For 10 crystals that contain nitrogen, the minimum direct gap and formation energy were calculated with r2SCAN using the unnamed plane-wave code. The results are given in the table below.

\begin{tabular}{lrr}
\hline
crystal & minimum direct gap (eV) & formation energy (eV/atom) \\
\hline
Hf2N2O (C2/m) & 2.66 & -2.3995 \\
AlInC3N6 (R3c) & 2.88 & -0.3136 \\
Al3Ga2InN6 (Cm) & 2.45 & -1.0004 \\
AlGa2N3 (C2/m) & 1.51 & -0.5793 \\
Ga5In3N8 (P3m1) & 0.74 & -0.3660 \\
Al6AsN5 (Cm) & 0.37 & -1.1979 \\
YSc3Ga2N6 (P3m1) & 1.26 & -1.4091 \\
Al4As2PN (R3m) & 0.21 & -0.5882 \\
Mg3N2 (R-3c) & 1.82 & -0.8647 \\
MgSiN2 (P3m1) & 2.16 & -0.9947 \\
\hline
\end{tabular}

The data gave no indication that the formation energy and the minimum direct gap were related.